## The density of states near the Fermi level and lattice parameter a of crystals of space group P6_322

We calculated the density of states near the Fermi level and lattice parameter a of 11 crystals of space group P6_322. The calculations used PBE and were run in VASP.

```
crystal  DOS within 0.2 eV of the Fermi level (states/eV per atom)   a (Å)
Co3N                                                          1.23  4.5359
Ni3C                                                          0.66  4.5844
Ni3N                                                          0.60  4.6184
Fe3N                                                          0.79  4.6555
Ni3P                                                          0.43  5.2610
Mg3N                                                          0.42  5.4230
Cd3N                                                          0.33  5.5715
Zr3O                                                          0.71  5.6528
Zr3N                                                          0.67  5.6637
Zr3C                                                          0.97  5.7439
Zr3Se                                                         0.69  6.1189
```

The data give no clear trend between the lattice parameter a and the density of states near the Fermi level. Zr3Se has the largest lattice parameter a in the table, 6.1189 Å. Co3N has the smallest, 4.5359 Å.